Calculated values of band gap and formation energy for crystals that contain yttrium

For 11 crystals that contain yttrium, I calculated the band gap and formation energy with PBE as implemented in GPAW 26.7.0. The results are collected in the following table. I derived the mean atomic mass from the chemical formula, not from the calculations.

\begin{tabular}{lrrrr}
\hline
crystal & structure & band gap (eV) & mean atomic mass (u) & formation energy (eV/atom) \\
\hline
LaYO3 & P-3m1 & 4.017 & 55.16 & -3.4261 \\
YAsO4 & I4\_1/amd & 3.702 & 37.97 & -2.3494 \\
YAlO3 & P6\_3/mmc & 3.586 & 32.78 & -3.2257 \\
Y2MgP2Br2 & R3m & 1.241 & 60.55 & -1.3294 \\
Y4N3F3 & P2/m & 0.896 & 45.46 & -2.4006 \\
Na2YAuF6 & Fm-3m & 0.810 & 44.58 & -2.5287 \\
YAlGe & I4\_1md & 0.000 & 62.84 & -0.6072 \\
YAg2 & I4/mmm & 0.000 & 101.55 & -0.3506 \\
YPt2Sb2 & I4/mmm & 0.000 & 144.52 & -0.5556 \\
Y2MgTiS6 & P-6m2 & 0.000 & 44.23 & -1.5688 \\
YMn2Ge2C & P4/mmm & 0.000 & 59.34 & -0.3738 \\
\hline
\end{tabular}

I find a mean band gap of 3.768 eV for the 3 crystals that contain oxygen, and 0.368 eV for the rest. In general, the band gap is smaller where the formation energy is higher, though not in every case. The tendency does not hold for YAsO4 and Na2YAuF6. The formation energy of YAsO4 is higher (-2.3494 eV/atom, against -2.5287 eV/atom for Na2YAuF6). Its band gap is larger (3.702 eV, against 0.810 eV).